Calculations with PBE+D3(BJ) in VASP 6.6.1 gave the volume per atom, density and lattice parameter c for 7 crystals of space group Pmma that contain selenium, which are tabulated below.

```
crystal  volume per atom (Å³)  density (g/cm³)   c (Å)
WMoSe6                  32.08            4.876  6.0357
Se                      22.07            5.941  4.0056
TiMoSe4                 20.20            6.298  5.8614
NbMoSe4                 20.27            6.891  5.8071
MoTeSe                  22.02            7.605  5.8483
WMoSe4                  19.81            8.320  5.6826
ReMoSe4                 19.48            8.496  5.6710
```

The data showed a general tendency for the density to be lower where the volume per atom was larger. The comparison of MoTeSe with TiMoSe4 ran counter to this: a volume per atom of 22.02 Å³ against 20.20 Å³ came with a density of 7.605 g/cm³ against 6.298 g/cm³, so the density of MoTeSe was higher. Despite a larger volume per atom, MoTeSe was denser than TiMoSe4. This was explained by the heavier atoms of MoTeSe, with a mean atomic mass of 101 u compared with 77 u, as density is mean atomic mass over volume per atom.